The following table contains 13 crystals of space group Pm that contain oxygen. For each, the mean nearest-neighbour distance, density and net spin moment per atom were computed with r2SCAN in the unnamed code.

| crystal | mean nearest-neighbour distance (Å) | density (g/cm³) | net moment per atom (μB) |
|---|---|---|---|
| HfV3O8 | 1.79 | 3.85 | 0.2 |
| GdY3Al4O12 | 1.97 | 5.88 | 0.3 |
| Mg2ZnNiO4 | 1.96 | 4.20 | 0.2 |
| GdY3Ti4O12 | 2.07 | 5.79 | 0.6 |
| GdY3Sc4O12 | 2.12 | 5.36 | 0.3 |
| HfTi2TaO8 | 1.98 | 7.08 | 0.1 |
| Gd3YSc4O12 | 2.12 | 6.22 | 1.1 |
| Li4Mn3FeAs4O16 | 1.81 | 4.17 | 0.7 |
| GdLu4Y3O12 | 2.20 | 8.07 | 0.3 |
| GdY3Ga4O12 | 2.03 | 6.73 | 0.3 |
| HfTi2RuO8 | 1.96 | 6.32 | 0.2 |
| Mg2ZnCuO4 | 1.94 | 4.10 | 0.1 |
| Li4MnFe3As4O16 | 1.81 | 4.26 | 0.6 |

In general, the mean nearest-neighbour distance is larger where the density is higher, with some exceptions. The tendency does not hold for HfTi2RuO8 and GdY3Sc4O12: with 6.32 g/cm³ the density of HfTi2RuO8 is higher than the 5.36 g/cm³ of GdY3Sc4O12, while the mean nearest-neighbour distance of HfTi2RuO8, 1.96 Å, is smaller than that of GdY3Sc4O12, 2.12 Å. Another exception is found for HfTi2TaO8 and Gd3YSc4O12. Although HfTi2TaO8 has the higher density, at 7.08 g/cm³ against 6.22 g/cm³, its mean nearest-neighbour distance of 1.98 Å is smaller than the 2.12 Å obtained for Gd3YSc4O12. The calculations give no indication of whether each of these crystals can be produced. Some of them have so far been described only in theory.